For 12 films with (100) faces that contain nickel, the density of states near the Fermi level and work function were calculated with r2SCAN in VASP, and the table gathers the results. The structures themselves come from an earlier relaxation with PBEsol.

| crystal | crystal structure | film | DOS within 0.2 eV of the Fermi level (states/eV per atom) | work function (eV) |
|---|---|---|---|---|
| Ni2Pd(100) | Immm | 6.5 Å | 1.134 | 4.4 |
| Al5Ni2(100) | C2/m | 13.3 Å | 0.369 | 4.0 |
| ZnNiAs2Te2(100) | Pmn2_1 | 6.5 Å | 0.735 | 4.6 |
| Ni4SiGe(100) | Pmn2_1 | 3.7 Å | 0.946 | 4.8 |
| Be3Ni(100) | I4/mmm | 9.4 Å | 0.268 | 4.7 |
| Fe2Ni5(100) | C2/m | 10.0 Å | 0.924 | 4.6 |
| Sc2Ni2Sn(100) | P4/mbm | 3.5 Å | 0.687 | 3.2 |
| YNiSi3(100) | Cmmm | 7.8 Å | 0.419 | 4.3 |
| Al2CoNi(100) | Pmma | 4.0 Å | 0.711 | 4.8 |
| TiNiSi2(100) | Pmn2_1 | 3.8 Å | 0.522 | 4.6 |
| InNi2Sb(100) | Pmn2_1 | 5.7 Å | 0.563 | 4.6 |
| NiAs2(100) | Pnnm | 7.0 Å | 0.461 | 4.9 |

Be3Ni(100) has the lowest density of states near the Fermi level in the set, 0.268 states/eV per atom, while that of Ni2Pd(100) is the highest, at 1.134 states/eV per atom. In this table, work function and density of states near the Fermi level show no clear relation.